**Mean nearest-neighbour distance and surface energy of films that contain barium**

The values in this table were calculated, not taken from elsewhere: mean nearest-neighbour distance and surface energy for 17 films that contain barium, from PET-OMAD-S runs in UPET.

| crystal | crystal structure | film | mean nearest-neighbour distance (Å) | surface energy (J/m²) |
|---|---|---|---|---|
| Ba2SO(11-20) | P3m1 | 9.2 Å | 2.581 | 0.2 |
| BaCu4As2(10-10) | R-3m | 6.0 Å | 2.482 | 0.8 |
| BaSn3(0001) | P6_3/mmc | 8.1 Å | 3.118 | 0.4 |
| BaCaSi4(110) | C222_1 | 13.0 Å | 2.614 | 0.7 |
| BaIF(100) | P4/nmm | 6.9 Å | 2.874 | 0.3 |
| BaCSNCl(010) | P2_1/m | 9.3 Å | 1.951 | 0.3 |
| BaMgAgGe2(100) | I-4m2 | 6.8 Å | 2.736 | 0.9 |
| BaAgAs(11-20) | P6_3/mmc | 4.6 Å | 2.756 | 0.7 |
| BaLi4N2(110) | I4_1/amd | 5.4 Å | 1.982 | 0.9 |
| BaAgBi(11-20) | P6_3/mmc | 9.8 Å | 2.995 | 0.6 |
| Ba2N(11-20) | R-3m | 6.0 Å | 2.483 | 0.3 |
| Ba2TlPCl2(11-20) | P-6m2 | 4.4 Å | 2.975 | 0.3 |
| BaCd2Sb2(10-11) | P-3m1 | 7.3 Å | 2.917 | 0.3 |
| Ba2IrO4(001) | I4/mmm | 19.6 Å | 2.206 | 0.4 |
| BaCuP(11-20) | P6_3/mmc | 8.5 Å | 2.537 | 0.7 |
| BaLaBi(010) | Imm2 | 7.8 Å | 3.412 | 0.4 |
| BaMg2P2(11-20) | P-3m1 | 11.0 Å | 2.684 | 0.8 |

Plotting the surface energy against the mean nearest-neighbour distance for these crystals gave no clear pattern.